# Calculated lattice parameter a and shear modulus of crystals of space group Pmm2 that contain selenium

We calculate the lattice parameter a and shear modulus of 8 crystals of space group Pmm2 that contain selenium with PET-OMAD-S, using UPET 0.3.1, and collect the results in the table below.

\begin{tabular}{lrr}
\hline
crystal & a (Å) & shear modulus (GPa) \\
\hline
MgZn5Se6 & 4.0133 & 24.9 \\
Zn6Te2SeS3 & 4.0031 & 27.4 \\
ZnCdTeSe & 4.2511 & 18.3 \\
Cd8Te6SeS & 4.4871 & 13.6 \\
CdHgTeSe & 4.4623 & 12.8 \\
Mg2Hg2Te2SeS & 4.3895 & 11.5 \\
BeCdTeSe & 4.0020 & 24.0 \\
Mg2CdHgSe4 & 4.2820 & 13.1 \\
\hline
\end{tabular}

At the top of the range for shear modulus stands Zn6Te2SeS3 with 27.4 GPa. At the bottom stands Mg2Hg2Te2SeS with 11.5 GPa. The table shows a tendency for shear modulus to fall where lattice parameter a rises. One departure is seen for Cd8Te6SeS, whose lattice parameter a of 4.4871 Å is larger than the 4.3895 Å of Mg2Hg2Te2SeS, while its shear modulus of 13.6 GPa is higher than the 11.5 GPa of Mg2Hg2Te2SeS. A mean shear modulus of 12.5 GPa holds for the 3 crystals that contain mercury, against 21.6 GPa for the remaining ones.